**Crystals of space group P-4: band gap and density**

We ran PBEsol calculations in GPAW 26.7.0 on 9 crystals of space group P-4, and the table shows the resulting band gap and density.

```
crystal       band gap (eV)  density (g/cm³)
Ti3SnTe8                0.0            6.513
InCuSeS                 0.0            5.362
GaAgSeS                 0.6            5.262
Ge3SnSe8                1.3            4.837
Ti3SnSe8                0.9            4.538
MgCdSi2As2P2            1.3            3.795
Ti3SnS8                 1.3            2.905
Na6AsPS8                1.6            2.457
Ti3SnO8                 3.6            2.244
```

Ti3SnTe8 shows the highest density in this set, 6.513 g/cm³, and Ti3SnO8 the lowest, 2.244 g/cm³. The density and the band gap broadly move in opposite directions here, with a higher density typically paired with a smaller band gap. One exception to this is Ge3SnSe8, which has a higher density than Ti3SnSe8 (4.837 g/cm³ against 4.538 g/cm³), yet its band gap of 1.3 eV is larger than the 0.9 eV of Ti3SnSe8. A clean trend appears in the series Ti3SnO8 2.244 g/cm³, Ti3SnS8 2.905 g/cm³, Ti3SnSe8 4.538 g/cm³, Ti3SnTe8 6.513 g/cm³: as one element is exchanged for the next one down its group, the density goes up at each step. Averaged over the 4 crystals that contain selenium, the density is 5.000 g/cm³, compared with 3.583 g/cm³ for the rest. It is worth remembering that PBEsol usually gives band gaps smaller than those found in measurements.